# Calculated mean nearest-neighbour distance and band gap of crystals of space group Ima2

We calculated the mean nearest-neighbour distance and band gap of 6 crystals of space group Ima2 with rev-vdW-DF2 as implemented in VASP 6.6.1, and the table that follows reports the values obtained. Unlike the other columns, the mean atomic mass was not calculated but derived from the formula of each crystal.

```
crystal  mean atomic mass (u)  mean nearest-neighbour distance (Å)  band gap (eV)
SiSeS                    46.4                               2.2033            1.9
SiTeS                    62.6                               2.2878            0.8
GePBr                    61.2                               2.3758            0.0
SiPBr                    46.3                               2.2718            0.9
Au2WS4                  100.9                               2.2740            0.0
BeBrCl                   41.5                               2.0883            5.6
```

- A general tendency emerges from the data, in that a smaller mean nearest-neighbour distance is usually found in crystals with a larger band gap.
- One pair that departs from this trend is SiTeS and Au2WS4. Although the band gap of SiTeS is larger (0.8 eV compared with 0.0 eV), its mean nearest-neighbour distance of 2.2878 Å is larger than the 2.2740 Å found for Au2WS4.
- The calculated mean nearest-neighbour distance reaches its largest value for GePBr, namely 2.3758 Å, and its smallest for BeBrCl, namely 2.0883 Å.